Using HSE06 calculations run in PySCF, the band gaps were determined for 8 crystals with the half-Heusler structure that contain antimony. The results are shown below. Structural relaxation had been carried out with PBEsol before the properties were calculated. Of the quantities in the table, the mean atomic mass is the one that follows from the formula rather than from a calculation.

```
crystal  mean atomic mass (u)  band gap (eV)
ScNiSb                   75.1           0.43
ScPdSb                   91.0           0.50
LaPtSb                  151.9           1.05
NbFeSb                   90.2           1.23
VFeSb                    76.2           1.39
TiCoSb                   76.2           1.50
TaFeSb                  119.5           1.60
ZrCoSb                   90.6           1.64
```

Among all entries, the largest band gap is found for ZrCoSb and the smallest band gap for ScNiSb, with values of 1.64 eV and 0.43 eV respectively. Neither a rising nor a falling tendency of the band gap with the mean atomic mass can be made out in these data. Although the mean atomic mass of ScNiSb (75.1 u) is close to that of TiCoSb (76.2 u), the band gap is 0.43 eV for the one and 1.50 eV for the other.